Properties of films with (001) faces that contain sulfur: surface energy and mean nearest-neighbour distance

Listed here are 11 films with (001) faces that contain sulfur together with their surface energy and mean nearest-neighbour distance. All values were obtained from PET-OMAD-S calculations carried out in UPET 0.3.1.

| crystal | crystal structure | film | surface energy (J/m²) | mean nearest-neighbour distance (Å) |
|---|---|---|---|---|
| Pb3Se2S(001) | Immm | 19.6 Å | 0.4 | 2.9275 |
| Pb3SeS2(001) | Immm | 19.0 Å | 0.5 | 2.8659 |
| KHgS(001) | C2/m | 21.3 Å | 0.2 | 2.8101 |
| SnPb2S3(001) | Immm | 12.4 Å | 0.4 | 2.7346 |
| KSbS2(001) | C2/c | 14.6 Å | 0.2 | 2.6076 |
| ZrS(001) | P4/nmm | 10.7 Å | 0.3 | 2.5984 |
| PdSbS(001) | P2_13 | 9.4 Å | 0.5 | 2.4606 |
| OsSbS(001) | P2_1/c | 8.7 Å | 1.3 | 2.3696 |
| GaInS3(001) | C2/m | 21.0 Å | 0.7 | 2.3405 |
| Cu2S(001) | P4_32_12 | 13.0 Å | 0.6 | 2.2248 |
| CuAsS(001) | Pnma | 8.2 Å | 1.0 | 2.1968 |

At 2.9275 Å, Pb3Se2S(001) has the largest mean nearest-neighbour distance in the table, and CuAsS(001), at 2.1968 Å, has the smallest. There is a general tendency for the mean nearest-neighbour distance to be smaller when the surface energy is higher. Against this tendency, the mean nearest-neighbour distance of Pb3SeS2(001) is larger than that of ZrS(001), 2.8659 Å as opposed to 2.5984 Å, even though Pb3SeS2(001) has the higher surface energy of the two (0.5 J/m² as opposed to 0.3 J/m²).